Below are 10 films with (001) faces that contain tungsten, each with its mean nearest-neighbour distance and surface energy as calculated with PET-OMAD-S in UPET.

| crystal | crystal structure | film | mean nearest-neighbour distance (Å) | surface energy (J/m²) |
|---|---|---|---|---|
| W2C(001) | Pbcn | 5.2 Å | 2.05 | 3.42 |
| WMo2Si6(001) | C222 | 13.2 Å | 2.50 | 1.83 |
| V4W3(001) | I4/mmm | 10.6 Å | 2.57 | 3.81 |
| TaNbW2(001) | C2/c | 4.6 Å | 2.58 | 2.85 |
| WSiGe(001) | C2/m | 18.1 Å | 2.59 | 1.56 |
| VW2(001) | Fmmm | 19.5 Å | 2.60 | 3.27 |
| AlW2(001) | Fmmm | 13.1 Å | 2.66 | 3.90 |
| WMo2(001) | I4/mmm | 14.1 Å | 2.67 | 3.57 |
| Al12W(001) | Im-3 | 7.5 Å | 2.68 | 1.28 |
| W(001) | bcc | 20.7 Å | 2.69 | 4.29 |

In this table, the surface energy and the mean nearest-neighbour distance show no clear relation.